Formation energy, volume per atom and density of crystals that contain tungsten

For 17 crystals that contain tungsten, formation energy, volume per atom and density were calculated with rVV10 using VASP 6.6.1. The results are tabulated below. The mean atomic mass is derived from the formula rather than computed.

| crystal | structure | mean atomic mass (u) | formation energy (eV/atom) | volume per atom (Å³) | density (g/cm³) |
|---|---|---|---|---|---|
| WSn3Te8 | P-6m2 | 130.1 | 0.08 | 31.450 | 6.9 |
| Ti3WTe8 | P-6m2 | 112.4 | −0.38 | 28.197 | 6.6 |
| WTe2 | Pnma | 146.3 | 0.00 | 27.238 | 8.9 |
| WMoTe4 | Pm | 131.7 | −0.08 | 27.087 | 8.1 |
| WMo3Te8 | P-6m2 | 124.4 | −0.12 | 26.736 | 7.7 |
| WTe2 | Pa-3 | 146.3 | 0.47 | 26.027 | 9.3 |
| WMoSe6 | Amm2 | 94.2 | 0.02 | 25.758 | 6.1 |
| W2Te3Se | P-6m2 | 138.2 | −0.06 | 25.396 | 9.0 |
| W4Te5S3 | P3m1 | 122.5 | −0.25 | 23.340 | 8.7 |
| WSnSe2S2 | P3m1 | 87.4 | −0.30 | 22.707 | 6.4 |
| TiWTe2S2 | P-6m2 | 91.8 | −0.57 | 22.533 | 6.8 |
| VWTe2S2 | P3m1 | 92.4 | −0.47 | 22.334 | 6.9 |
| WMoSe3S | P3m1 | 91.5 | −0.61 | 20.718 | 7.3 |
| W2TeS3 | P3m1 | 98.6 | −0.60 | 20.401 | 8.0 |
| W3MoSe2S6 | P3m1 | 83.1 | −0.80 | 19.297 | 7.2 |
| WMo3 | P2/m | 117.9 | 0.00 | 16.233 | 12.1 |
| WMo3O12 | Pm | 41.5 | −2.14 | 12.857 | 5.4 |

The volume per atom is largest for WSn3Te8, at 31.450 Å³, and smallest for WMo3O12, at 12.857 Å³. Where the mean atomic mass is higher, the volume per atom is mostly larger as well. One exception is W2Te3Se compared with Ti3WTe8: its mean atomic mass is higher (138.2 u against 112.4 u), but its volume per atom is smaller (25.396 Å³ against 28.197 Å³). Averaged over the 11 crystals that contain tellurium, the volume per atom is 25.522 Å³. For the rest it is 19.595 Å³.